### Calculated elastic constant C12, Young's modulus and elastic constant C44 for crystals of two elements

The table lists elastic constant C12, Young's modulus and elastic constant C44 for 14 crystals of two elements. All values were calculated with r2SCAN in the unnamed plane-wave code.

```
crystal              C12 (GPa)  Young's modulus (GPa)  C44 (GPa)
Rh2O3 (R-3c)             197.6                  293.8        168
TaC (P-62m)              260.7                  189.5        135
TaNi3 (I4/mmm)           218.0                  270.7        133
TiAl3 (I4/mmm)            92.3                  227.2        105
RhSi (P2_13)             188.2                  253.6        103
NbMo3 (P4/mmm)           218.0                  282.4         86
WO3 (P6/mmm)              96.1                  304.4         65
LiGa (Fd-3m)              35.5                   92.8         56
Si7Ge5 (P3m1)             47.1                  153.7         50
Hf2Co (I4/mcm)           172.3                  100.5         38
BaAl2 (cubic Laves)       22.4                   78.5         33
MgCu2 (P6/mmm)            85.5                  106.3         31
MgTe (NiAs type)          37.6                   62.4         20
Cd3Cu (Cu3Au type)        66.0                   44.2         17
```

Crystals with a higher Young's modulus mostly have a higher elastic constant C44 as well. The tendency does not always hold. For WO3, the Young's modulus is higher than for TaC (304.4 GPa against 189.5 GPa), and still its elastic constant C44 is lower (65 GPa against 135 GPa). WO3 has the highest Young's modulus in the table, 304.4 GPa. Cd3Cu has the lowest, 44.2 GPa.